The lattice parameter b and lattice parameter c of crystals of space group Pbcn from calculations

We use UPET 0.3.1 with PET-OMat-S+D3(BJ) to calculate the lattice parameter b and lattice parameter c of 9 crystals of space group Pbcn. The table shows the results.

| crystal | b (Å) | c (Å) |
|---|---|---|
| La2O3 | 6.1689 | 6.21 |
| Y2O3 | 5.7573 | 5.86 |
| In2O3 | 5.5634 | 5.65 |
| PbO2 | 6.0151 | 5.51 |
| SnO2 | 5.7966 | 5.28 |
| ZnF2 | 5.7360 | 5.22 |
| Ga2O3 | 5.0538 | 5.16 |
| Al2O3 | 4.8194 | 4.95 |
| TiO2 | 5.5345 | 4.91 |

As a rule, the table shows a larger lattice parameter c for crystals whose lattice parameter b is larger. Compared with Y2O3, PbO2 goes against the trend. It has a larger lattice parameter b, 6.0151 Å instead of 5.7573 Å, and still its lattice parameter c of 5.51 Å is smaller than the 5.86 Å of Y2O3.

The same happens with SnO2 and In2O3. SnO2 has the larger lattice parameter b, at 5.7966 Å compared with 5.5634 Å for In2O3, but its lattice parameter c is smaller, at 5.28 Å against 5.65 Å. The series Al2O3 4.95 Å, Ga2O3 5.16 Å, In2O3 5.65 Å replaces one element by the next one down its group, and each step raises the lattice parameter c. La2O3 has the largest lattice parameter c in the table (6.21 Å), and TiO2 has the smallest lattice parameter c (4.91 Å).